# Crystals that contain bismuth: shear modulus, transverse speed of sound and density

This entry collects shear modulus, transverse speed of sound and density of 11 crystals that contain bismuth. We calculated everything with PBE, using the unnamed plane-wave code.

```
crystal            shear modulus (GPa)  transverse speed of sound (km/s)  density (g/cm³)
K2TaBiO6 (P4/mmm)                90.83                               3.7            6.622
ScAlGaBiO6 (R3)                  70.77                               3.3            6.591
OsBiP (Pmn2_1)                   82.16                               2.6           12.119
Nb3Bi (Pm-3n)                    65.61                               2.5           10.444
AlInBiP (R3m)                    24.05                               2.1            5.348
Y4Bi3Sb (Pm-3m)                  32.70                               2.1            7.335
La4BiSb3 (Pm-3m)                 28.02                               2.1            6.603
AlInBiAs (R3m)                   22.76                               2.0            5.641
La4Bi3Sb (Pm-3m)                 26.53                               1.9            7.432
Ga4Bi3Sb (I4mm)                  11.49                               1.2            7.846
Ga4BiSb3 (I4mm)                   9.19                               1.2            6.667
```

There is no obvious pattern linking shear modulus to density among these crystals.

Calculations of this kind don't show whether all of these crystals can be made, and some exist only on paper.